Volume per atom and density of crystals that contain magnesium, calculated values

The table below gives the volume per atom and density of 13 crystals that contain magnesium, all calculated with PBE in the unnamed plane-wave code.

| crystal | structure | volume per atom (Å³) | density (g/cm³) |
|---|---|---|---|
| MgZr2Au2 | I4/mmm | 22.8 | 8.8 |
| Mg2CdSe3 | P-3m1 | 21.9 | 5.0 |
| MgZn2O3 | I-4m2 | 12.3 | 4.6 |
| MgGeSb2 | R3m | 32.9 | 4.3 |
| MgBr3 | P4/mmm | 26.1 | 4.2 |
| Mg5ZnO6 | P4/mmm | 9.7 | 4.0 |
| Mg3Sn2N2 | P4mm | 21.0 | 3.8 |
| Mg3ZrN2 | I4/mmm | 14.8 | 3.6 |
| Mg2Se | F-43m | 25.6 | 2.8 |
| MgS | CsCl type | 17.5 | 2.7 |
| Mg5Se | Cm | 23.5 | 2.4 |
| CsMg3 | Pmm2 | 38.8 | 2.2 |
| MgH2 | Immm | 9.0 | 1.6 |

The density ranges from 1.6 g/cm³ for MgH2 to 8.8 g/cm³ for MgZr2Au2. I see no clear link between the volume per atom and the density here. Density follows from two numbers, the mean atomic mass and the volume per atom. Mass in u divided by volume in Å³, times 1.6605, gives g/cm³.